Here we have 16 crystals of space group P-6m2, and for each of them the elastic constant C11 and mean nearest-neighbour distance as calculated with LDA. The calculations were run in SIESTA.

```
crystal  C11 (GPa)  mean nearest-neighbour distance (Å)
HfMoS4         186                                 2.45
BN             955                                 1.45
Al2SeS         106                                 2.38
WPCl           186                                 2.48
Sn2SbCl         60                                 3.06
TaMoS4         228                                 2.42
BAs            343                                 1.95
ZrSiC2         272                                 2.01
B2PN           472                                 1.68
WSnSe4         122                                 2.65
In2SeS          75                                 2.58
Al2TeSe         84                                 2.54
TiWSi2         245                                 2.56
BSb            271                                 2.14
BP             406                                 1.85
TaWS4          239                                 2.42
```

On the whole, crystals with a higher elastic constant C11 have a smaller mean nearest-neighbour distance, though there are exceptions. One exception is TiWSi2 compared with Al2SeS. Although the elastic constant C11 of TiWSi2 is higher, at 245 GPa against 106 GPa, its mean nearest-neighbour distance of 2.56 Å is larger than the 2.38 Å of Al2SeS. The 5 crystals that contain boron have a mean elastic constant C11 of 489 GPa, the others one of 164 GPa. The highest elastic constant C11 in the table belongs to BN, at 955 GPa, and the lowest to Sn2SbCl, at 60 GPa.